The table below lists the net spin moment per atom and degree of spin polarisation near the Fermi level of 13 crystals of three elements, as calculated with AM05 in Quantum ESPRESSO. The crystal structures used here had previously been relaxed with PBE. The mean atomic mass requires no calculation of the kind described above, since it is fixed by the formula.

```
crystal	net moment per atom (μB)	degree of spin polarisation (%)	mean atomic mass (u)
CoNiSi2 (Pmm2)	0.068	23.28	43
NbRuO4 (Cmmm)	0.135	39.60	43
TiTaCo (P3m1)	0.167	13.08	96
YTiO3 (P3m1)	0.191	77.67	37
FeCoB2 (Pmn2_1)	0.282	67.02	34
FeCoB2 (I-4m2)	0.409	49.99	34
TaCoMo (P3m1)	0.636	6.48	112
TaCoRe (P3m1)	0.683	44.91	142
Fe2Ni3Pt2 (I4/mmm)	0.861	9.88	97
LaMnCu (Imma)	0.939	37.16	86
Fe2Pd3Pt2 (I4/mmm)	0.992	22.86	117
MnFePt6 (P4/mmm)	1.087	2.62	160
MnFeNi6 (P4/mmm)	1.200	33.58	58
```

In most cases, the crystals whose degree of spin polarisation near the Fermi level is higher are those whose mean atomic mass is lower. Consider, as a counterexample, TaCoRe and CoNiSi2. The degree of spin polarisation near the Fermi level is 44.91 % for TaCoRe and 23.28 % for CoNiSi2, whereas the mean atomic mass is 142 u and 43 u, so the mean atomic mass of TaCoRe is higher despite its higher degree of spin polarisation near the Fermi level.

A second exception is found in Fe2Pd3Pt2 and Fe2Ni3Pt2: Fe2Pd3Pt2 has the higher degree of spin polarisation near the Fermi level (22.86 % against 9.88 %), yet its mean atomic mass of 117 u is higher than that of Fe2Ni3Pt2, which is 97 u. If we separate the 3 crystals that contain platinum from the rest, we find a mean degree of spin polarisation near the Fermi level of 11.79 % for them and of 39.28 % for the others.